This table holds calculated density of states near the Fermi level and degree of spin polarisation near the Fermi level for 9 crystals that contain palladium. The calculations used PW91 and were run in FLEUR MaX-R8.1. Relaxation of the structures was done earlier with PBE, not with the method used here.

```
crystal              DOS within 0.2 eV of the Fermi level (states/eV per atom)  degree of spin polarisation (%)
Ni3Pd (C2/m)                                                             1.645                             78.3
CoNi3PdPt3 (Pmm2)                                                        1.373                             59.3
Fe4CoNi2Pd (P4/mmm)                                                      1.162                             76.9
MnCoNi3Pd3 (Pmm2)                                                        1.087                             69.7
Co2Pd (CdI2 type)                                                        0.890                             61.8
FeNiPdPt (Pmmm)                                                          0.854                             57.7
FePd3 (Cu3Au type)                                                       0.835                             48.8
Fe3Pd5 (Pmm2)                                                            0.804                             63.8
Co2Cu4PdPt (P4mm)                                                        0.743                             50.3
```

For Ni3Pd the density of states near the Fermi level is 1.645 states/eV per atom, the highest value here. For Co2Cu4PdPt it is 0.743 states/eV per atom, the lowest value. In most cases, the crystal with the higher density of states near the Fermi level also has the higher degree of spin polarisation near the Fermi level. The tendency does not hold for CoNi3PdPt3 and MnCoNi3Pd3. Here CoNi3PdPt3 has the higher density of states near the Fermi level, 1.373 states/eV per atom against 1.087 states/eV per atom, but a lower degree of spin polarisation near the Fermi level, 59.3 % against 69.7 %.